### Calculated volume per atom and density for crystals of space group F-43m

We calculated the volume per atom and density of 17 crystals of space group F-43m with PBE, using CP2K 2026.2, and the results are collected in the table. The column for mean atomic mass is determined by the formula alone, not by the calculations.

| crystal | mean atomic mass (u) | volume per atom (Å³) | density (g/cm³) |
|---|---|---|---|
| GaFeNiPt | 94.84 | 13.557 | 11.616 |
| BaFePbBiO6 | 70.53 | 14.668 | 7.985 |
| AlCu2Ag | 65.49 | 14.273 | 7.619 |
| BaSrHfSnO6 | 61.81 | 14.467 | 7.095 |
| BaSrHfTiO6 | 54.73 | 13.555 | 6.705 |
| KSrNbWO6 | 49.95 | 12.946 | 6.407 |
| KLaMgWO6 | 48.21 | 12.671 | 6.319 |
| CaZrNbPbO6 | 52.74 | 13.891 | 6.304 |
| MgIn4CdO8 | 51.71 | 14.148 | 6.069 |
| ZnGa4CdO8 | 41.76 | 11.524 | 6.018 |
| SrHfMoO6 | 50.89 | 14.158 | 5.969 |
| SrZrTiSnO6 | 44.14 | 13.450 | 5.450 |
| Al4GaHgSe8 | 72.14 | 23.680 | 5.059 |
| InBSF4 | 33.38 | 13.629 | 4.067 |
| SrMgFeH6 | 19.31 | 9.628 | 3.331 |
| GeCO4 | 24.77 | 15.270 | 2.694 |
| ZnSO4 | 26.91 | 20.498 | 2.180 |

- The density and the mean atomic mass tend to move together. A higher density usually comes with a higher mean atomic mass, but not in every case.
- The tendency does not always hold. For KSrNbWO6 the density is 6.407 g/cm³, for Al4GaHgSe8 it is 5.059 g/cm³. The mean atomic mass of KSrNbWO6 is 49.95 u, which is lower than the 72.14 u of Al4GaHgSe8.
- The density of Al4GaHgSe8 is below that of KSrNbWO6 even though its atoms are heavier on average. This is explained entirely by the volume per atom, which is 23.680 Å³ for Al4GaHgSe8 and 12.946 Å³ for KSrNbWO6, since density is mean atomic mass over that volume.
- No crystal in the table exceeds GaFeNiPt in density, which reaches 11.616 g/cm³ there, and none falls below ZnSO4, at 2.180 g/cm³.
- Grouping by whether they contain iron, we find a mean density of 7.644 g/cm³ for the 3 that do and 5.568 g/cm³ for those that do not.